Let's start with the table. It holds the surface energy and mean nearest-neighbour distance of 14 films that contain selenium, all computed with PBEsol in GPAW.

| crystal | crystal structure | film | surface energy (J/m²) | mean nearest-neighbour distance (Å) |
|---|---|---|---|---|
| Nb2SeCO2(100) | P2_1 | 16.3 Å | 0.421 | 2.03 |
| Zn3BeSeS3(11-20) | P3m1 | 5.6 Å | 0.445 | 2.21 |
| Zn2SeS(010) | Cm | 3.9 Å | 0.354 | 2.27 |
| Ga2Se3(0001) | P6_122 | 9.6 Å | 0.155 | 2.39 |
| LiAsSe2(110) | C2/m | 16.2 Å | 0.173 | 2.47 |
| Nb4GaSe8(001) | F-43m | 10.4 Å | 0.413 | 2.48 |
| BeCd4Te3Se2(010) | Cm | 4.3 Å | 0.260 | 2.48 |
| TiSe(100) | Pnma | 6.4 Å | 1.366 | 2.49 |
| MgSe(110) | zinc blende | 4.2 Å | 0.437 | 2.50 |
| Li2Se(111) | antifluorite | 17.2 Å | 0.334 | 2.57 |
| Ge4Te2SeS(010) | Cm | 8.0 Å | 0.289 | 2.57 |
| GaIn2Te2Se(11-20) | P3m1 | 8.4 Å | 0.294 | 2.74 |
| SnSe(001) | rock salt | 17.8 Å | 0.208 | 2.80 |
| CaSe(110) | rock salt | 10.4 Å | 0.886 | 2.87 |

Sorting by mean nearest-neighbour distance tells you little about the surface energy. The two don't follow each other in any obvious way in this set. LiAsSe2(110) and TiSe(100) have nearly the same mean nearest-neighbour distance, 2.47 Å and 2.49 Å, but their surface energy differs clearly: 0.173 J/m² against 1.366 J/m². If you scan the surface energy column, the top value belongs to TiSe(100) with 1.366 J/m² and the bottom value to Ga2Se3(0001) with 0.155 J/m².